For 11 hydrogen interstitials in crystals that contain germanium, we calculated the density of states near the Fermi level, maximum shift of a host atom and defect formation energy with r2SCAN, using the unnamed code. The results are collected in the table below.

<table>
<tr><th>crystal</th><th>crystal structure</th><th>defect</th><th>DOS within 0.4 eV of the Fermi level (states/eV per atom)</th><th>max. shift of a host atom (Å)</th><th>defect formation energy (eV)</th></tr>
<tr><td>Si3GeSnC3</td><td>R3m</td><td>H interstitial, cell of 33 atoms</td><td>0.08</td><td>0.3</td><td>0.72</td></tr>
<tr><td>Si2Ge7Sn5</td><td>R3m</td><td>H interstitial, cell of 43 atoms</td><td>0.13</td><td>1.8</td><td>1.86</td></tr>
<tr><td>Pt4Si3Ge</td><td>Pm</td><td>H interstitial, cell of 33 atoms</td><td>0.25</td><td>0.3</td><td>1.43</td></tr>
<tr><td>Ni8Ge</td><td>I4/mmm</td><td>H interstitial, cell of 28 atoms</td><td>0.99</td><td>0.0</td><td>0.06</td></tr>
<tr><td>Hf2V2SiGe</td><td>P4mm</td><td>H interstitial, cell of 25 atoms</td><td>0.40</td><td>0.0</td><td>-0.34</td></tr>
<tr><td>WGe2</td><td>I4/mmm</td><td>H interstitial, cell of 49 atoms</td><td>0.22</td><td>0.2</td><td>1.28</td></tr>
<tr><td>Si5GeC4</td><td>Imm2</td><td>H interstitial, cell of 31 atoms</td><td>0.05</td><td>0.2</td><td>0.63</td></tr>
<tr><td>Si8Ge5Sn</td><td>R3m</td><td>H interstitial, cell of 43 atoms</td><td>0.07</td><td>0.4</td><td>1.43</td></tr>
<tr><td>Co9Ge4B2</td><td>I-42m</td><td>H interstitial, cell of 31 atoms</td><td>0.48</td><td>0.2</td><td>0.14</td></tr>
<tr><td>Ge3Sn</td><td>P3m1</td><td>H interstitial, cell of 37 atoms</td><td>0.13</td><td>0.4</td><td>1.21</td></tr>
<tr><td>GeC</td><td>Imm2</td><td>H interstitial, cell of 31 atoms</td><td>0.25</td><td>0.2</td><td>-0.13</td></tr>
</table>

- Of all entries, the H interstitial in Si2Ge7Sn5 shows the highest defect formation energy and the H interstitial in Hf2V2SiGe the lowest, at 1.86 eV and -0.34 eV respectively.
- As a rule, though not without exceptions, the crystals with the higher defect formation energies also show the larger maximum shifts of a host atom.
- Compared with the H interstitial in Ge3Sn, the H interstitial in Pt4Si3Ge has a higher defect formation energy (1.43 eV versus 1.21 eV) but a maximum shift of a host atom that is smaller (0.3 Å versus 0.4 Å), contrary to the general tendency.
- Taking only the 4 crystals that contain tin, the mean defect formation energy comes to 1.30 eV. Over all other entries it is 0.44 eV.

The energies of the defects, which are neutral, are calculated for exchange of atoms with the pure elements.